# Crystals of space group R-3m and their volume per atom and density

This page gathers volume per atom and density for 7 crystals of space group R-3m. None of these numbers are measured. They come from r2SCAN+rVV10 calculations run in the unnamed code. We list the mean atomic mass for reference. It is obtained from the formula alone.

| crystal | mean atomic mass (u) | volume per atom (Å³) | density (g/cm³) |
|---|---|---|---|
| Li2TlH3 | 36.9 | 18.9 | 3.2 |
| Ca2PdS3 | 47.1 | 21.5 | 3.6 |
| GeSnH6 | 24.7 | 9.4 | 4.3 |
| TiPtF6 | 44.6 | 10.8 | 6.8 |
| BePb2P2 | 97.1 | 23.3 | 6.9 |
| Cd2Sb3As | 110.8 | 26.2 | 7.0 |
| WS2 | 82.7 | 18.0 | 7.6 |

If you compare pairs of crystals, the one with the larger volume per atom mostly also has the higher mean atomic mass. The tendency does not hold for Li2TlH3 and TiPtF6. The volume per atom of Li2TlH3 is 18.9 Å³ and that of TiPtF6 is 10.8 Å³, but the mean atomic mass of Li2TlH3 (36.9 u) is lower than that of TiPtF6 (44.6 u). The volume per atom ranges from 9.4 Å³ for GeSnH6 up to 26.2 Å³ for Cd2Sb3As.